Crystals of space group P4mm that contain tungsten, calculated mean nearest-neighbour distance, basal-plane product of resistivity and mean free path and basal-plane Drude plasma energy

The table lists mean nearest-neighbour distance, basal-plane product of resistivity and mean free path and basal-plane Drude plasma energy for 10 crystals of space group P4mm that contain tungsten, calculated with PBE in VASP 6.6.1.

| crystal | mean nearest-neighbour distance (Å) | basal-plane product of resistivity and mean free path (×10⁻¹⁶ Ω m²) | basal-plane Drude plasma energy (eV) |
|---|---|---|---|
| TiNiRuW | 2.546 | 8.6 | 4.6 |
| NbWSi2Ge2 | 2.685 | 16.4 | 4.2 |
| AlNiCuW | 2.541 | 8.9 | 5.5 |
| NbCr2WN2 | 2.066 | 9.5 | 5.5 |
| WMoSi2Ge2 | 2.642 | 55.1 | 2.3 |
| TiCoRuW | 2.584 | 9.0 | 4.9 |
| TiPtRuW | 2.601 | 9.1 | 4.6 |
| TaWSi2Ge2 | 2.681 | 16.6 | 4.4 |
| TiCuRuW | 2.609 | 13.3 | 4.0 |
| TiAgRuW | 2.692 | 11.6 | 4.0 |

The mean nearest-neighbour distance of TiAgRuW, 2.692 Å, is the largest in the table. That of NbCr2WN2, 2.066 Å, is the smallest. Basal-plane Drude plasma energy tends to be lower where mean nearest-neighbour distance is larger.

NbWSi2Ge2 and WMoSi2Ge2 go against this: NbWSi2Ge2 has the larger mean nearest-neighbour distance (2.685 Å against 2.642 Å) but the higher basal-plane Drude plasma energy (4.2 eV against 2.3 eV). The same holds for TaWSi2Ge2 and TiCuRuW, with 2.681 Å and 2.609 Å for mean nearest-neighbour distance, and 4.4 eV and 4.0 eV for basal-plane Drude plasma energy. So TaWSi2Ge2 combines the larger mean nearest-neighbour distance with the higher basal-plane Drude plasma energy.